### Results for films that contain tellurium: mean nearest-neighbour distance and ionisation energy

The mean nearest-neighbour distance and ionisation energy shown here for 18 films that contain tellurium come from r2SCAN+rVV10 calculations run in the unnamed code.

| crystal | crystal structure | film | mean nearest-neighbour distance (Å) | ionisation energy (eV) |
|---|---|---|---|---|
| Cu2GeTeS2(100) | Imm2 | 7.8 Å | 2.276 | 5.12 |
| BeCdTeSe(11-20) | P3m1 | 12.5 Å | 2.356 | 5.74 |
| Zn4TeSe2S(11-20) | P3m1 | 10.0 Å | 2.384 | 5.62 |
| ZnInAsTe(11-20) | R3m | 4.3 Å | 2.489 | 5.42 |
| RuTeSe(010) | Pmn2_1 | 18.5 Å | 2.492 | 4.76 |
| ZnTe(11-20) | P6_422 | 11.4 Å | 2.612 | 5.03 |
| MgZn2Te3(11-20) | P3m1 | 6.7 Å | 2.619 | 5.60 |
| HgZnTe2(110) | I-42d | 6.7 Å | 2.635 | 5.28 |
| MgZnTe2(110) | I-42d | 20.0 Å | 2.657 | 5.75 |
| Sc2GeTe3Se(010) | Imm2 | 14.5 Å | 2.712 | 4.62 |
| Pb5Te3Se2(11-20) | R-3m | 6.7 Å | 2.907 | 4.55 |
| CdPbTe2(11-20) | R-3m | 6.7 Å | 2.914 | 4.79 |
| SnPb2Te2Se(10-10) | P-3m1 | 7.8 Å | 2.942 | 4.96 |
| Sc2Tl5Bi3Te10(11-20) | – | 11 Å, Sc at the surface | 3.018 | 4.77 |
| PbTe(110) | rock salt | 9.0 Å | 3.052 | 4.92 |
| Lu2Tl5Bi3Te10(11-20) | – | 11 Å, Lu at the surface | 3.058 | 4.64 |
| Tl5Bi3Sb2Te10(11-20) | – | 11 Å, Sb at the surface | 3.083 | 4.52 |
| TlBiTe2(11-20) | – | 11 Å, Bi at the surface | 3.109 | 4.39 |

With 3.109 Å, TlBiTe2(11-20) has the largest mean nearest-neighbour distance listed, while Cu2GeTeS2(100) has the smallest at 2.276 Å. The table shows a tendency for a higher ionisation energy to go along with a smaller mean nearest-neighbour distance. One exception is MgZnTe2(110): its ionisation energy is higher than that of Cu2GeTeS2(100) (5.75 eV against 5.12 eV), yet its mean nearest-neighbour distance is larger (2.657 Å against 2.276 Å). A further exception is PbTe(110): its ionisation energy of 4.92 eV is higher than the 4.62 eV of Sc2GeTe3Se(010), yet its mean nearest-neighbour distance, 3.052 Å, is larger than that of Sc2GeTe3Se(010) (2.712 Å). The ionisation energy of RuTeSe(010) is 4.76 eV, close to the 4.77 eV of Sc2Tl5Bi3Te10(11-20), yet the mean nearest-neighbour distance is 2.492 Å against 3.018 Å.